**Computed densities of states near the Fermi level for crystals that contain nickel**

We calculated the densities of states near the Fermi level of 15 crystals that contain nickel with PBE, running the calculations in CP2K 2026.2. The table gathers the results. The geometry of each crystal comes from an earlier relaxation with PBEsol, a separate method. The mean atomic mass was not calculated in the usual sense. You can get it from the formula alone.

| crystal | structure | DOS within 0.2 eV of the Fermi level (states/eV per atom) | mean atomic mass (u) |
|---|---|---|---|
| CoNi2Si6 | I4/mmm | 0.155 | 38.3 |
| NiPt5Si3 | Amm2 | 0.221 | 124.3 |
| LaNiO3 | cubic perovskite | 0.246 | 49.1 |
| NiPt3Si2Ge2 | Pm | 0.275 | 105.7 |
| NiPtGe2 | Pmn2_1 | 0.316 | 99.8 |
| Ni2SiGe | P2_1 | 0.371 | 54.5 |
| SrNiAgAs2 | I-4m2 | 0.372 | 80.8 |
| AlCd3Ni3As | Pmm2 | 0.378 | 76.9 |
| Zn4Ni3Ag | Cmmm | 0.386 | 68.2 |
| NiRuGe2 | P2_1/m | 0.417 | 76.3 |
| Al5CoNi4 | P4/mmm | 0.479 | 42.9 |
| Ni3Au3Sn2 | Pm | 0.485 | 125.6 |
| La2InNi2 | P4/mbm | 0.640 | 102.0 |
| VNiPt | Pmmm | 0.799 | 101.6 |
| Fe5Ni | C2/m | 0.848 | 56.3 |

The mean atomic mass and the density of states near the Fermi level do not follow each other in any clear way across these crystals.